Calculations with rev-vdW-DF2, run in VASP, provide the mean nearest-neighbour distance and density of the 8 crystals that contain aluminium below. The calculations do not produce the mean atomic mass. The formula alone determines it.

```
crystal               mean nearest-neighbour distance (Å)  density (g/cm³)  mean atomic mass (u)
Sc2AlGa (P4/mmm)                                   2.8994              4.1                    47
TaNbAl10 (P312)                                    2.7959              4.6                    45
Al2Au (antifluorite)                               2.6125              7.6                    84
Al3InSe4 (Cm)                                      2.4805              4.1                    64
GaAlP2 (P3m1)                                      2.3717              3.2                    40
AlIn2B3As6 (P-6)                                   2.1094              4.4                    62
Al2NCl (Pmn2_1)                                    2.0989              2.5                    26
Al3B5N8 (Pm)                                       1.5247              2.4                    15
```

Of all entries, Al2Au has the highest density (7.6 g/cm³) and Al3B5N8 the lowest density (2.4 g/cm³). In most pairs of crystals, the one with the higher mean atomic mass also has the higher density. One exception involves Al3InSe4 and TaNbAl10. The mean atomic mass of Al3InSe4 (64 u) exceeds that of TaNbAl10 (45 u), while its density (4.1 g/cm³) is lower than that of TaNbAl10 (4.6 g/cm³). The lower density of Al3InSe4 compared with TaNbAl10 comes from the volume per atom, 26.15 Å³ against 16.24 Å³. This outweighs the heavier atoms of Al3InSe4.